Calculations with PBEsol in VASP gave the change in volume per atom and maximum gap near the Fermi level of the 12 point defects in crystals that contain hydrogen listed here.

\begin{tabular}{lrrrr}
\hline
crystal & crystal structure & defect & change in volume (\%) & max. gap near the Fermi level (eV) \\
\hline
NaCaSiHO4 & P2\_1 & Mg-doped, cell of 32 atoms & 0.53 & 4.1 \\
NaAgH2O2 & P2\_12\_12 & Zn-doped, cell of 36 atoms & -3.58 & 0.7 \\
MgH2 & rutile & Cu-doped, cell of 48 atoms & -2.10 & 1.8 \\
Mg4H7F & Amm2 & Ag-doped, cell of 24 atoms & 2.76 & 2.4 \\
CsKH2 & R-3m & Ba-doped, cell of 28 atoms & -1.50 & 2.1 \\
RbLi2H3 & P-3m1 & 12.5\% Mg & -0.16 & 2.3 \\
Li2H2SeO5 & P2\_1 & 25\% Hg & 4.76 & 1.9 \\
RbMgH3 & cubic perovskite & Ba-doped, cell of 40 atoms & 2.19 & 2.1 \\
K2PtH4 & I4/mmm & Ca-doped, cell of 28 atoms & -4.55 & 2.4 \\
SrCaOsH6 & F-43m & Ru-doped, cell of 36 atoms & -0.29 & 2.4 \\
BaH2 & Pnma & La-doped, cell of 24 atoms & -4.00 & 2.3 \\
SrH2 & Pnma & Ca-doped, cell of 24 atoms & -2.52 & 2.9 \\
\hline
\end{tabular}

The calculated change in volume per atom was largest for Li2H2SeO5 with 25% Hg (4.76 %) and smallest for Ca-doped K2PtH4 (−4.55 %). No clear relation between maximum gap near the Fermi level and change in volume per atom was seen in this table.